## Results for band gap and refractive index of crystals of two elements

The band gap and refractive index of 9 crystals of two elements have been calculated with r2SCAN+D3(BJ), using the unnamed plane-wave code. The results are collected in the following table. The mean atomic mass is included for reference and follows from the formula rather than from the calculations.

\begin{tabular}{lrrr}
\hline
crystal & mean atomic mass (u) & band gap (eV) & long-wavelength refractive index \\
\hline
SrCl2 (fluorite) & 52.84 & 5.985 & 1.7 \\
AsCl5 (P2\_1/c) & 42.03 & 1.837 & 1.7 \\
SiO2 (rutile) & 20.03 & 6.636 & 1.8 \\
Y2O3 (P-3m1) & 45.16 & 4.706 & 2.0 \\
BaO (NiAs type) & 76.66 & 2.906 & 2.0 \\
BN (zinc blende) & 12.41 & 5.012 & 2.1 \\
SnS2 (Fd-3m) & 60.94 & 1.492 & 2.5 \\
CdP2 (Pna2\_1) & 58.12 & 1.621 & 3.0 \\
GaP (zinc blende) & 50.35 & 1.822 & 3.0 \\
\hline
\end{tabular}

Crystals with a higher refractive index tend to have a smaller band gap. An exception is found in BN and AsCl5: the refractive index of BN is higher (2.1 against 1.7), yet its band gap is larger (5.012 eV against 1.837 eV).